We calculate the mean nearest-neighbour distance and formation energy of 9 crystals that contain tungsten with PET-OMAD-S, using UPET, and collect the results in the table below. Only the mean atomic mass derives from the formula itself, not from the calculations.

| crystal | structure | mean atomic mass (u) | mean nearest-neighbour distance (Å) | formation energy (eV/atom) |
|---|---|---|---|---|
| Ta5Pt2W | P-4m2 | 185 | 2.6213 | -0.37 |
| AlW3 | R-3m | 145 | 2.7550 | 0.20 |
| AlW2C | R-3m | 102 | 2.2994 | 0.01 |
| Nb3W3C5 | Cm | 81 | 2.1620 | -0.31 |
| ZrTiW2Si4 | Pmm2 | 77 | 2.5615 | -0.33 |
| WMoN2 | P6_3/mmc | 77 | 2.1614 | -0.46 |
| VW2N3 | R32 | 77 | 2.1265 | -0.74 |
| HfTi2W3N6 | P3m1 | 76 | 2.1594 | -1.01 |
| WSiC2 | I-42d | 59 | 1.9278 | 0.43 |

Across the table, the formation energy does not follow the mean nearest-neighbour distance in any clear way. The formation energy separates Nb3W3C5 (-0.31 eV/atom) clearly from HfTi2W3N6 (-1.01 eV/atom), even though their values of mean nearest-neighbour distance are nearly equal at 2.1620 Å and 2.1594 Å.